# Elastic constant C44, volume per atom and Debye temperature of crystals that contain cobalt

This table holds 13 crystals that contain cobalt. The elastic constant C44, volume per atom and Debye temperature shown for each were calculated with MACE-MPA-0 in MACE 0.3.16.

```
crystal        structure  C44 (GPa)  volume per atom (Å³)  elastic Debye temperature (K)
Co10NiCu            P3m1         71                 10.97                            468
Co4Ni3Cu           P-4m2        139                 11.10                            509
ZrCoP       half-Heusler         57                 15.35                            412
In2Fe4Co            R-3m         43                 14.21                            341
TaNbCo4            F-43m         84                 12.76                            379
NbCoGe      half-Heusler         82                 15.75                            421
InFe2Co4Si          R-3m         74                 12.19                            449
FeCo2Si          Heusler        152                 11.07                            497
Co2PtRh             R-3m        100                 13.37                            412
CoNiSn2            P-3m1         73                 17.38                            282
Zr2Co3Ni            R-3m         52                 13.86                            366
Mn2CoNi2            I4mm        131                 10.95                            473
Co3Ru         Cu3Au type        139                 11.73                            493
```

- The highest elastic constant C44 in the table belongs to FeCo2Si (152 GPa), the lowest to In2Fe4Co (43 GPa).
- On the whole, elastic constant C44 rises with Debye temperature in this table, though not in every case.
- Not every pair fits. The elastic constant C44 of Co10NiCu is lower than that of TaNbCo4 (71 GPa against 84 GPa), although the Debye temperature of Co10NiCu is higher (468 K against 379 K).
- With Debye temperature values of 468 K and 473 K, Co10NiCu and Mn2CoNi2 are hard to tell apart by Debye temperature. Their elastic constant C44 separates them clearly, 71 GPa against 131 GPa.